### Crystals of space group P6_3/mmc that contain sulfur: computed lattice parameter a, density and band gap

We calculate the lattice parameter a, density and band gap of 9 crystals of space group P6_3/mmc that contain sulfur with LDA, using SIESTA, and collect the results in the table below.

| crystal | a (Å) | density (g/cm³) | band gap (eV) |
|---|---|---|---|
| MoS2 | 3.13 | 5.23 | 0.67 |
| ZnS | 3.85 | 3.90 | 1.14 |
| InTlS2 | 3.82 | 6.94 | 0.00 |
| TiS2 | 3.28 | 3.50 | 0.00 |
| NaLiS2 | 4.23 | 2.18 | 1.08 |
| SiS2 | 3.20 | 3.01 | 0.00 |
| LiS | 3.91 | 2.11 | 0.82 |
| Ti2CS | 3.15 | 4.88 | 0.00 |
| ScInS3 | 4.08 | 3.85 | 0.80 |

The band gap and the lattice parameter a tend to move together: where the band gap is larger, the lattice parameter a is usually larger too. A comparison of MoS2 and InTlS2 runs against this tendency. MoS2 has the larger band gap of the two (0.67 eV against 0.00 eV), while its lattice parameter a (3.13 Å) is smaller than that of InTlS2 (3.82 Å).